# Crystals that contain hafnium: mean nearest-neighbour distance, density and density of states near the Fermi level

This table summarizes calculated values of mean nearest-neighbour distance, density and density of states near the Fermi level for 14 crystals that contain hafnium. Each value comes from optB88-vdW, as implemented in VASP 6.6.1.

\begin{tabular}{lrrrr}
\hline
crystal & structure & mean nearest-neighbour distance (Å) & density (g/cm³) & DOS within 0.2 eV of the Fermi level (states/eV per atom) \\
\hline
HfAlNi2 & Heusler & 2.6315 & 9.6 & 0.717 \\
HfN & rock salt & 2.2662 & 13.7 & 0.314 \\
HfNbN2 & P-6m2 & 2.2653 & 10.8 & 0.451 \\
Hf2Ge & I4/mcm & 2.7784 & 12.2 & 0.398 \\
HfAlPd & half-Heusler & 2.6824 & 8.7 & 1.791 \\
Hf2PC & R-3m & 2.4156 & 10.9 & 0.305 \\
ZrHf3N4 & P4/mmm & 2.2614 & 12.0 & 0.307 \\
ZrHf3N4 & P-6m2 & 2.2713 & 12.0 & 0.273 \\
HfAlC2 & R-3m & 2.2327 & 8.4 & 0.544 \\
Hf5Se4 & I4/m & 2.7716 & 10.5 & 0.486 \\
HfSi & Cmmm & 2.7125 & 9.6 & 0.458 \\
Hf3TaN4 & P4/mmm & 2.2341 & 14.0 & 0.312 \\
HfC & rock salt & 2.3239 & 12.6 & 0.140 \\
Hf2CN & Pmmn & 2.2747 & 13.1 & 0.194 \\
\hline
\end{tabular}

At one end of the range stands HfAlPd, with a density of states near the Fermi level of 1.791 states/eV per atom, and at the other HfC, with 0.140 states/eV per atom. A higher density of states near the Fermi level generally goes along with a lower density in this set. Not every pair follows this pattern. Although HfN has a higher density of states near the Fermi level than ZrHf3N4 (P-6m2), 0.314 states/eV per atom versus 0.273 states/eV per atom, its density of 13.7 g/cm³ is higher than that of ZrHf3N4 (P-6m2), which is 12.0 g/cm³. Averaged over the 3 crystals that contain aluminium, the density of states near the Fermi level is 1.017 states/eV per atom, while the remaining crystals average 0.331 states/eV per atom.